This table holds maximum shift of a host atom, outward shift of the neighbours and defect formation energy of 8 selenium vacancies, each computed with PBE+D3(BJ) using VASP.

```
crystal    crystal structure                                       defect  max. shift of a host atom (Å)  mean outward shift of neighbours (Å)  defect formation energy (eV)
TaWSe4                 P-6m2  Se vacancy (next to 3 Ta), cell of 23 atoms                          0.143                                  -0.1                           2.9
HfSe2              CdI2 type                 Se vacancy, cell of 26 atoms                          0.309                                   0.3                           1.5
TaNbSe3S                P3m1   Se vacancy (site 1 of 6), cell of 35 atoms                          0.653                                   0.2                           2.5
ZrSnSe2S2               P3m1  Se vacancy (next to 3 Zr), cell of 23 atoms                          0.090                                   0.1                           3.4
Ti2Se3S                 P3m1   Se vacancy (site 2 of 3), cell of 23 atoms                          0.117                                   0.1                           3.0
TiPt3Se7S                 Pm   Se vacancy (site 5 of 7), cell of 23 atoms                          0.073                                   0.0                           2.0
PtSeS                 P2_1/m                 Se vacancy, cell of 23 atoms                          0.057                                   0.0                           2.2
ZrSeS                  P-6m2                 Se vacancy, cell of 23 atoms                          0.528                                   0.2                           2.2
```

Of all entries, the Se vacancy in TaNbSe3S has the largest maximum shift of a host atom at 0.653 Å, while the Se vacancy in PtSeS has the smallest at 0.057 Å. Where the maximum shift of a host atom is larger, the outward shift of the neighbours is larger in most cases. The Se vacancy in TaWSe4 and the Se vacancy in ZrSnSe2S2 run against this: the Se vacancy in TaWSe4 has the larger maximum shift of a host atom (0.143 Å against 0.090 Å), yet its outward shift of the neighbours is smaller, -0.1 Å against 0.1 Å.

The defect energies assume neutral defects and atoms exchanged with the pure elements.